## Density of states near the Fermi level, formation energy, mean nearest-neighbour distance and density for a set of crystals that contain rhodium

Calculated with PBEsol in GPAW, the density of states near the Fermi level, formation energy, mean nearest-neighbour distance and density of 12 crystals that contain rhodium are collected in the table below.

| crystal | structure | DOS within 0.2 eV of the Fermi level (states/eV per atom) | formation energy (eV/atom) | mean nearest-neighbour distance (Å) | density (g/cm³) |
|---|---|---|---|---|---|
| LaRhSi3 | I4mm | 0.35 | -0.900 | 2.52 | 6.1 |
| YRhRu2Si2 | Cmmm | 0.66 | -0.796 | 2.52 | 7.9 |
| Al4Ni3Rh | P4/mmm | 0.34 | -0.761 | 2.50 | 6.6 |
| LiIn2Rh | Heusler | 0.37 | -0.450 | 2.78 | 8.5 |
| NbCo2Rh | P4/mmm | 0.86 | -0.306 | 2.60 | 10.4 |
| MgRhGe3 | I4mm | 0.34 | -0.252 | 2.56 | 6.3 |
| AuRhBi4 | I422 | 0.53 | -0.051 | 2.98 | 13.0 |
| CoCuRhIr | P3m1 | 1.00 | 0.070 | 2.56 | 13.6 |
| PdRh2 | Immm | 1.76 | 0.073 | 2.68 | 12.4 |
| Rh3Mo2 | P-3m1 | 1.33 | 0.099 | 2.67 | 11.5 |
| CuRh | Cmmm | 1.27 | 0.163 | 2.55 | 10.7 |
| Ni2AgRh | P3m1 | 1.51 | 0.206 | 2.51 | 10.5 |

Formation energy ranges from -0.900 eV/atom for LaRhSi3 up to 0.206 eV/atom for Ni2AgRh. By and large, formation energy increases along with density of states near the Fermi level across these crystals. Compare YRhRu2Si2 with MgRhGe3. The density of states near the Fermi level of YRhRu2Si2 is higher (0.66 states/eV per atom against 0.34 states/eV per atom), yet its formation energy (-0.796 eV/atom) is lower than that of MgRhGe3 (-0.252 eV/atom). NbCo2Rh and AuRhBi4 form a further exception. NbCo2Rh has the higher density of states near the Fermi level (0.86 states/eV per atom against 0.53 states/eV per atom), yet its formation energy (-0.306 eV/atom) is lower than that of AuRhBi4 (-0.051 eV/atom).